The density and volume per atom of crystals of space group Fd-3m from calculations

We use UPET with PET-OMAD-S to calculate the density and volume per atom of 14 crystals of space group Fd-3m. The table shows the results. The formula of each crystal fixes its mean atomic mass, so this column is not a result of the calculations.

| crystal | density (g/cm³) | volume per atom (Å³) | mean atomic mass (u) |
|---|---|---|---|
| ScGaN2 | 5.76 | 10.3 | 36 |
| CO2 | 2.35 | 10.4 | 15 |
| Nb2CN | 8.12 | 10.8 | 53 |
| HfWC2 | 14.47 | 11.1 | 97 |
| Y2Ti2O7 | 5.06 | 11.5 | 35 |
| Y2Hf2O7 | 7.66 | 12.7 | 59 |
| Y2Zr2O7 | 5.54 | 12.9 | 43 |
| Ir | 21.15 | 15.1 | 192 |
| Ti2Si | 4.09 | 16.8 | 41 |
| MgAl | 2.25 | 18.9 | 26 |
| TiTe2 | 6.47 | 25.9 | 101 |
| CsW2S6 | 4.78 | 26.7 | 77 |
| HfTe2 | 8.17 | 29.4 | 145 |
| CsW2Se6 | 5.81 | 30.9 | 108 |

The density and the mean atomic mass mostly rise together: a higher density usually comes with a higher mean atomic mass. The trend breaks for ScGaN2 and CsW2S6. Although the density of ScGaN2 is higher (5.76 g/cm³, compared with 4.78 g/cm³ for CsW2S6), the mean atomic mass of ScGaN2 is lower (36 u, compared with 77 u). Why is CsW2S6 less dense than ScGaN2 when its atoms are heavier? Each atom in CsW2S6 takes up 26.7 Å³, while in ScGaN2 it takes up 10.3 Å³. With density given by mean atomic mass over volume per atom, the larger volume wins. Nb2CN and HfTe2 have nearly the same density (8.12 g/cm³ and 8.17 g/cm³), but their mean atomic masses differ clearly (53 u and 145 u). We see a steady rise of the density along Y2Ti2O7 5.06 g/cm³, Y2Zr2O7 5.54 g/cm³, Y2Hf2O7 7.66 g/cm³, where each step swaps one element for the next heavier member of its group.